## The density, Young's modulus and product of resistivity and mean free path of selected crystals with the bcc structure, as calculated

This data set lists the density, Young's modulus and product of resistivity and mean free path of 7 crystals with the bcc structure, all calculated with PBEsol in GPAW.

```
crystal  density (g/cm³)  Young's modulus (GPa)  resistivity × mean free path (×10⁻¹⁶ Ω m²)
W                  19.46                 408.74                                         7.9
Mo                 10.41                 330.45                                         5.9
Tl                 12.03                  20.85                                         8.9
Sr                  2.85                  17.86                                        30.2
Ba                  3.90                  15.63                                        22.9
Li                  0.56                  11.71                                         9.5
Na                  1.05                   7.56                                        14.0
```

The Young's modulus ranges from 7.56 GPa for Na up to 408.74 GPa for W. In general, the density follows the Young's modulus: where the Young's modulus is higher, the density is usually higher too. An example that runs the other way is Mo, whose Young's modulus of 330.45 GPa is higher than the 20.85 GPa of Tl, while its density, 10.41 g/cm³, is lower than the 12.03 g/cm³ found for Tl.